Set: 11 crystals that contain indium. Quantities: formation energies. Source: PBEsol calculations in the unnamed plane-wave code. The mean atomic mass was not computed in these runs. It is set by the composition.

| crystal | structure | mean atomic mass (u) | formation energy (eV/atom) |
|---|---|---|---|
| Zn3AlInO6 | R3m | 39 | -1.865 |
| ScAlIn4As2N4 | P3m1 | 61 | -0.207 |
| Al3InSbAs2P | Amm2 | 62 | -0.133 |
| In4PN3 | P3m1 | 67 | 0.066 |
| GaIn3SbN3 | Pm | 72 | 0.080 |
| In5As2P2N | R3m | 80 | -0.032 |
| In2TeS | P2_1/m | 97 | -0.328 |
| RbIn | Fd-3m | 100 | -0.017 |
| InAg3 | I4/mmm | 110 | -0.066 |
| In2Ag9Sb | P2/m | 110 | -0.033 |
| Ta4InTe4Se4 | F-43m | 128 | -0.552 |

The formation energy is highest for GaIn3SbN3 and lowest for Zn3AlInO6. The two values are 0.080 eV/atom and -1.865 eV/atom. Sorting by formation energy does not sort the mean atomic mass in any clear way.